Density of states near the Fermi level and Fermi velocity, crystals that contain cobalt

The density of states near the Fermi level and Fermi velocity of 8 crystals that contain cobalt were calculated with BLYP, using Quantum ESPRESSO 7.5, and are given in the table. The input structures are PBEsol relaxed structures. Mean atomic mass is not a calculated result. It follows from the formula.

| crystal | DOS within 0.2 eV of the Fermi level (states/eV per atom) | mean Fermi velocity (×10⁵ m/s) | mean atomic mass (u) |
|---|---|---|---|
| CoRu (CsCl type) | 1.765 | 3.1 | 80.0 |
| CoRu (R-3m) | 1.333 | 4.2 | 80.0 |
| Co3Cu (P-6m2) | 0.961 | 2.9 | 60.1 |
| FeCoCuPd (Pmmm) | 0.809 | 2.9 | 71.2 |
| FeCo (CsCl type) | 0.741 | 3.5 | 57.4 |
| CoPtSi2 (P4/mmm) | 0.596 | 5.3 | 77.5 |
| CoNiSi2 (P4/mmm) | 0.523 | 4.2 | 43.4 |
| CoRuSi2 (P4/mmm) | 0.424 | 4.2 | 54.0 |

CoRu (CsCl type) has the highest density of states near the Fermi level at 1.765 states/eV per atom. CoRuSi2 has the lowest density of states near the Fermi level at 0.424 states/eV per atom. On the whole, mean atomic mass follows density of states near the Fermi level: the higher the density of states near the Fermi level, the higher the mean atomic mass, with exceptions. Co3Cu and CoPtSi2 go against this: Co3Cu has the higher density of states near the Fermi level (0.961 states/eV per atom against 0.596 states/eV per atom) but the lower mean atomic mass (60.1 u against 77.5 u). Density of states near the Fermi level averages 0.514 states/eV per atom over the 3 crystals that contain silicon and 1.122 states/eV per atom over the remaining ones.